### Table of band gap, density of states near the Fermi level and formation energy for crystals of four elements

For this exercise we computed the band gap, density of states near the Fermi level and formation energy of 8 crystals of four elements with LDA, using ABINIT 10.8.3, and collected the results in the following table. The mean atomic mass in the table is not a result of the calculations, since it follows directly from the chemical formula.

```
crystal              mean atomic mass (u)  band gap (eV)  DOS within 0.2 eV of the Fermi level (states/eV per atom)  formation energy (eV/atom)
GaInSbAs (P3m1)                     95.31          0.000                                                        0.1                     −0.0803
Hf2TaC2N (P-3m1)                    95.99          0.000                                                        0.2                     −1.4123
Ti2TaC2N (P-3m1)                    52.45          0.000                                                        0.3                     −1.3276
Zr2Hf2TiN5 (I4mm)                   65.73          0.000                                                        0.4                     −2.2013
Ba6PtSnO2 (P4/mmm)                 116.98          0.000                                                        0.6                     −1.4176
Sc4Al2CuAg (P4/mmm)                 50.65          0.000                                                        0.8                     −0.3644
GaSiGeO6 (P2)                       29.60          0.000                                                        0.9                     −2.0220
Ba6ZrSnO2 (P4/mmm)                 106.59          0.000                                                        1.2                     −1.0984
```

The formation energy is highest for GaInSbAs, at −0.0803 eV/atom, and lowest for Zr2Hf2TiN5, at −2.2013 eV/atom. A plot of the formation energy against the density of states near the Fermi level would show the points scattered without a clear trend. The 3 crystals that contain nitrogen have a mean formation energy of −1.6471 eV/atom, while the others average −0.9965 eV/atom.